Using VASP 6.6.1, the formation energy and band gap of the 18 crystals that contain scandium collected in this table were computed with PBEsol. As for the mean atomic mass, it is fixed by the formula and does not depend on the calculations. Compared with measurement, band gaps from PBEsol are usually too small.

```
crystal	structure	mean atomic mass (u)	formation energy (eV/atom)	band gap (eV)
Sc2SO2	I4/mmm	31	-2.994	1.737
ScTaPb2O6	Imm2	74	-2.457	2.701
ScVAlAs	Pm	49	-0.417	0.000
Sc4C3N	Pm-3m	29	-0.643	0.000
LaY3Sc4O12	Pm	39	-3.654	4.272
ScZr3HfAlN2	P3m1	69	-1.096	0.000
ScTaC2	Imma	62	-0.731	0.000
ScBiSO2	I4mm	64	-1.985	1.662
ScAlN2	P-4m2	25	-1.507	2.056
ScSbTe2Se	Cm	100	-0.717	0.303
Sc2Al2SiC2	R3m	28	0.125	0.000
LaScSi2O7	C2	32	-3.274	4.702
ScGaCu2O4	P-3m1	38	-1.896	1.047
ScTaV2Re2	Imm2	117	-0.283	0.000
ScAlCdCu	F-43m	62	-0.217	0.000
Sc2BC2	I4/mmm	25	-0.615	0.000
Sc6Al3InN10	Pm	30	-1.571	0.664
ScTaSn2O6	Fm-3m	56	-2.336	1.775
```

Moving to entries with a higher formation energy, one usually finds that the band gap is smaller. An exception is ScAlN2: its formation energy (-1.507 eV/atom) is higher than that of ScBiSO2 (-1.985 eV/atom), yet its band gap, 2.056 eV, is larger than that of ScBiSO2 (1.662 eV). At the upper end of the range of formation energy lies Sc2Al2SiC2 with 0.125 eV/atom, and at the lower end LaY3Sc4O12 with -3.654 eV/atom. Averaged over the 7 entries that contain oxygen, the formation energy is -2.657 eV/atom, whereas the remaining crystals average -0.697 eV/atom.